For 9 point defects in crystals that contain molybdenum, we calculated density of states near the Fermi level and outward shift of the neighbours with PBEsol, using VASP. The results are given in the following table.

| crystal | crystal structure | defect | DOS within 0.4 eV of the Fermi level (states/eV per atom) | mean outward shift of neighbours (Å) |
|---|---|---|---|---|
| MoSi2C3 | P3m1 | Mo vacancy (site 1 of 2), cell of 47 atoms | 0.2 | 0.127 |
| Mo2AlN | P6_3/mmc | Al-on-Mo antisite, cell of 32 atoms | 0.6 | 0.023 |
| AlFe2Mo | I4/mmm | Al-on-Mo antisite, cell of 32 atoms | 0.7 | 0.022 |
| MoAs | P6_3/mmc | As vacancy, cell of 31 atoms | 0.6 | 0.013 |
| WMoSi3Ge | P4mm | W-on-Ge antisite, cell of 24 atoms | 0.3 | 0.001 |
| WMoSi4 | Cmme | Mo-on-W antisite, cell of 36 atoms | 0.1 | -0.003 |
| W3MoSi7Ge | Pm | Si vacancy (site 2 of 7), cell of 23 atoms | 0.4 | -0.031 |
| TaAl7CuMo2 | Cm | Al vacancy (next to 7 Al, 3 Mo and 2 Ta), cell of 32 atoms | 0.4 | -0.044 |
| PtMo3 | Pm-3n | Pt vacancy, cell of 31 atoms | 1.0 | -0.067 |

The highest density of states near the Fermi level in the table belongs to the Pt vacancy in PtMo3, at 1.0 states/eV per atom, and the lowest to the Mo-on-W antisite in WMoSi4, at 0.1 states/eV per atom. No clear connection between the outward shift of the neighbours and the density of states near the Fermi level can be seen in these data. If the table is split into the 4 crystals that contain silicon and the remainder, the mean density of states near the Fermi level is 0.2 states/eV per atom in the first group and 0.7 states/eV per atom in the second.